Point defects in crystals that contain niobium and their calculated distance to the site's neighbours and change in volume per atom

The distance to the site's neighbours and change in volume per atom of the 9 point defects in crystals that contain niobium in the following table are calculated values, obtained with SevenNet-l3i5 as implemented in SevenNet 0.13.0.

```
crystal     crystal structure                     defect  mean distance to neighbours (Å)  change in volume (%)
TaNbP2                   Imm2                   12.5% As                           2.5842                   1.3
Nb2SnC               P6_3/mmc                    12.5% O                           2.2443                  -0.3
Nb3As                   Pm-3n                   12.5% Ge                           2.8876                   0.1
TaNb6C7                  R-3m                   5.56% Bi                           2.3495                   1.7
La2TaNbO8                  C2  Y-doped, cell of 24 atoms                           2.4262                  -2.6
TaNbC2                 P4/mmm  B-doped, cell of 32 atoms                           2.2900                   0.5
Ti2Ta2NbC5                R3m                    6.67% B                           2.2901                   0.4
TaNbO5                 P2_1/m                      10% N                           2.0685                   0.6
Ta3Nb2C5                 C2/m                   16.7% Hf                           2.2758                   1.1
```

Among the entries, TaNb6C7 with 5.56% Bi has the largest change in volume per atom at 1.7 %, while Y-doped La2TaNbO8 has the smallest, at -2.6 %. Across these entries, the distance to the site's neighbours does not follow the change in volume per atom in any recognizable way.